Crystals of two elements: volume per atom and density

The volume per atom and density of 7 crystals of two elements were calculated with PBE+D3(BJ)+ATM in GPAW, and the results are collected in the following table. Of the quantities in the table, the mean atomic mass alone is fixed by the formula and is not a calculated result.

| crystal | mean atomic mass (u) | volume per atom (Å³) | density (g/cm³) |
|---|---|---|---|
| NdN (rock salt) | 79.1 | 15.68 | 8.4 |
| NaCl (CsCl type) | 29.2 | 20.34 | 2.4 |
| HgTe (zinc blende) | 164.1 | 35.19 | 7.7 |
| TiSe (CsCl type) | 63.4 | 15.74 | 6.7 |
| WS2 (P6_3/mmc) | 82.7 | 17.60 | 7.8 |
| LiO (CsCl type) | 11.5 | 7.57 | 2.5 |
| TiSi2 (P6/mmm) | 34.7 | 13.63 | 4.2 |

With 8.4 g/cm³, NdN has the highest density of all entries, whereas the density of NaCl, 2.4 g/cm³, is the lowest. A higher mean atomic mass is, for most entries, accompanied by a higher density. HgTe and NdN run counter to this tendency. With 164.1 u, HgTe has a higher mean atomic mass than NdN with 79.1 u, but a lower density: 7.7 g/cm³ compared with 8.4 g/cm³. The lower density of HgTe compared with NdN, despite its heavier atoms, follows from its volume per atom of 35.19 Å³, against 15.68 Å³. Density being mean atomic mass over volume per atom, no other factor is involved.